**The density of states near the Fermi level and Fermi velocity of crystals of space group Cmmm**

The table below lists the density of states near the Fermi level and Fermi velocity of 15 crystals of space group Cmmm, all calculated with PBE in GPAW. All calculations start from structures relaxed earlier with PBEsol.

```
crystal,DOS within 0.2 eV of the Fermi level (states/eV per atom),mean Fermi velocity (×10⁵ m/s)
InCo2Ni,1.508,1.923
Co2NiCu,1.123,2.682
BaSr,1.109,3.306
Co2NiPt,1.060,3.293
NbAg,0.758,5.424
TaAg,0.669,5.575
NbW,0.616,7.571
MnZn3,0.604,4.066
Ti2SiGe,0.582,3.784
WMo,0.536,7.713
TiNbGe2,0.527,4.196
HfTiSi2,0.492,4.056
Ge3Sn,0.436,10.375
NbW3,0.407,7.464
TaW3,0.374,7.445
```

At one end of the range lies InCo2Ni, with a density of states near the Fermi level of 1.508 states/eV per atom. At the other lies TaW3, with 0.374 states/eV per atom. In most cases, a crystal with a higher Fermi velocity has a lower density of states near the Fermi level.

For NbW and HfTiSi2 the tendency does not hold. With 7.571 ×10⁵ m/s, the Fermi velocity of NbW is higher than the 4.056 ×10⁵ m/s of HfTiSi2, yet its density of states near the Fermi level, 0.616 states/eV per atom, is higher than 0.492 states/eV per atom. Taken on their own, the 3 crystals that contain cobalt give a mean density of states near the Fermi level of 1.230 states/eV per atom, against 0.593 states/eV per atom for the rest.